For 9 crystals of space group Cmmm, the density and mean nearest-neighbour distance given in the table were obtained from r2SCAN+SOC calculations performed with the unnamed code. The mean atomic mass given in the table follows from the composition alone and does not depend on the calculations.

```
crystal,mean atomic mass (u),density (g/cm³),mean nearest-neighbour distance (Å)
HfTa,179.7,15.09,2.936
ZrTa,136.1,11.25,2.940
TiTa,114.4,10.85,2.828
W4C3,110.2,16.30,2.154
AlWS4,56.5,4.93,2.353
V5Al,46.9,5.74,2.514
Sc3InN4,38.2,5.43,2.245
V4C3,34.3,5.77,2.016
Sc3AlN4,27.2,4.25,2.175
```

In general, a larger mean nearest-neighbour distance goes along with a higher mean atomic mass in this set. This trend does not hold for every pair, however. Of V5Al and W4C3, V5Al has the larger mean nearest-neighbour distance (2.514 Å against 2.154 Å), yet its mean atomic mass (46.9 u) is lower than that of W4C3 (110.2 u).